### Calculated minimum optical phonon frequency, maximum zone-centre phonon frequency without LO shift and mean nearest-neighbour distance for crystals that contain selenium

I ran vdW-DF3-opt2 calculations in Quantum ESPRESSO 7.5 for 7 crystals that contain selenium and collected their minimum optical phonon frequency, maximum zone-centre phonon frequency without LO shift and mean nearest-neighbour distance in the table below.

| crystal | structure | min. optical phonon at Γ (cm⁻¹) | max. phonon at Γ, no LO shift (cm⁻¹) | mean nearest-neighbour distance (Å) |
|---|---|---|---|---|
| SiSe2 | CdI2 type | 126.54 | 455.3 | 2.483 |
| LiInSeS | I2_12_12_1 | 70.26 | 370.0 | 2.468 |
| MgAl2Se4 | R-3m | 39.76 | 461.7 | 2.410 |
| MgGa2Se4 | R-3m | 35.04 | 310.1 | 2.432 |
| MgSc2Se4 | R-3m | 20.05 | 349.6 | 2.547 |
| InSe | P-6m2 | 18.77 | 218.9 | 2.667 |
| GaInSe3 | P6_3/mmc | -122.46 | 254.6 | 2.597 |

As a rule in this table, a higher maximum zone-centre phonon frequency without LO shift goes together with a smaller mean nearest-neighbour distance. One pair that does not fit is SiSe2 (maximum zone-centre phonon frequency without LO shift 455.3 cm⁻¹, mean nearest-neighbour distance 2.483 Å) and MgGa2Se4 (maximum zone-centre phonon frequency without LO shift 310.1 cm⁻¹, mean nearest-neighbour distance 2.432 Å). The maximum zone-centre phonon frequency without LO shift of SiSe2 is higher, and still its mean nearest-neighbour distance is larger. Of all entries, InSe comes out with the largest mean nearest-neighbour distance (2.667 Å). The smallest mean nearest-neighbour distance is that of MgAl2Se4, at 2.410 Å. In the table of phonon frequencies, a negative value stands for an imaginary frequency, and that tells me the structure is not stable in this form.